**Calculated Young's modulus and Debye temperature for crystals of space group Pmmm**

This table covers Young's modulus and Debye temperature for 13 crystals of space group Pmmm. The numbers come from calculations. They were run in UPET with PET-OMat-S.

```
crystal      Young's modulus (GPa)  elastic Debye temperature (K)
SnPb3TeSe2S                     57                          185.3
CuPd3                          122                          277.3
HfTiGa4                        122                          310.4
Ti2ZnSn                        133                          357.3
FeCoNiPt                       245                          399.8
ErHfC4                         193                          403.8
IrRuWMo                        374                          406.5
RhIrWMo                        398                          420.3
Fe7Ni                          183                          435.4
Mn2Al4GaNi                     135                          435.6
Hf2RuWN4                       296                          437.4
Al4NiCu2Ru                     175                          461.9
TiTa7C8                        450                          546.0
```

The top value of the Debye temperature belongs to TiTa7C8: 546.0 K. The bottom value belongs to SnPb3TeSe2S: 185.3 K. The Young's modulus tends to follow the Debye temperature. Crystals whose Debye temperature is higher mostly have a Young's modulus that is higher. An exception is Al4NiCu2Ru compared with IrRuWMo. Its Debye temperature is higher: 461.9 K versus 406.5 K. Its Young's modulus is lower: 175 GPa versus 374 GPa. The Debye temperature of ErHfC4 is 403.8 K. The Debye temperature of IrRuWMo is 406.5 K, nearly the same. The Young's modulus is 193 GPa for ErHfC4 and 374 GPa for IrRuWMo.